# Calculated band gap, elastic constant C11 and Poisson's ratio of crystals that contain sodium

We calculated the band gap, elastic constant C11 and Poisson's ratio for 12 crystals that contain sodium with r2SCAN in GPAW, and the results are listed below.

| crystal | structure | band gap (eV) | C11 (GPa) | Poisson's ratio |
|---|---|---|---|---|
| NaAlTe2 | I-42d | 2.865 | 49.04 | 0.35 |
| Na2CdSiS4 | I-42m | 2.308 | 53.24 | 0.40 |
| NaLi2As | Heusler | 1.647 | 66.43 | 0.20 |
| Na3PSe4 | I-43m | 1.516 | 40.92 | 0.37 |
| CsNa2Sb | Heusler | 1.143 | 40.71 | 0.30 |
| NaLi5Bi2 | P3m1 | 0.943 | 59.81 | 0.19 |
| NaCuS | P4/nmm | 0.845 | 108.60 | 0.28 |
| Na3BiSe4 | I-43m | 0.390 | 33.47 | 0.43 |
| NaSnSb | P6_3mc | 0.231 | 59.95 | 0.25 |
| NaHg | CsCl type | 0.000 | 23.14 | 0.37 |
| NaCuAs | P6_3/mmc | 0.000 | 124.89 | 0.30 |
| NaPb3 | Cu3Au type | 0.000 | 50.07 | 0.35 |

- As a general tendency, the elastic constant C11 is lower where the Poisson's ratio is higher.
- Na2CdSiS4 and CsNa2Sb go against this. With 0.40, Na2CdSiS4 has the higher Poisson's ratio (for CsNa2Sb it is 0.30), but the elastic constant C11 of Na2CdSiS4, 53.24 GPa, is higher than that of CsNa2Sb, 40.71 GPa.
- The highest elastic constant C11 belongs to NaCuAs (124.89 GPa), and the lowest to NaHg (23.14 GPa).